Calculated band gap on the k-point mesh and formation energy for crystals that contain rubidium

Below are 8 crystals that contain rubidium. Their band gap on the k-point mesh and formation energy come from calculations with PBE+U, run in VASP. Zero stands for any gap under 0.1 eV.

| crystal | gap on the k-point mesh (eV) | formation energy (eV/atom) |
|---|---|---|
| Rb2EuIn7 (Cmcm) | 0.0 | −0.24 |
| Rb2GdAgI6 (Fm-3m) | 2.5 | −1.41 |
| Rb2CoTe2O6 (C2/m) | 3.1 | −1.64 |
| RbFeNiF6 (C2/c) | 3.2 | −2.69 |
| RbAl8Ni3O17 (R3m) | 0.0 | −2.70 |
| CsRb2FeF5 (P4/mbm) | 3.9 | −2.80 |
| RbMgNiF6 (Imma) | 2.1 | −2.87 |
| Cs2RbMn2F9 (P6_3/mmc) | 0.1 | −2.89 |

A useful pair is RbMgNiF6 and Cs2RbMn2F9. Their formation energy is almost equal (−2.87 eV/atom and −2.89 eV/atom), but the band gap on the k-point mesh is 2.1 eV for RbMgNiF6 and 0.1 eV for Cs2RbMn2F9. The band gap on the k-point mesh does not follow the formation energy in any obvious way. Neither one rises or falls with the other across the table.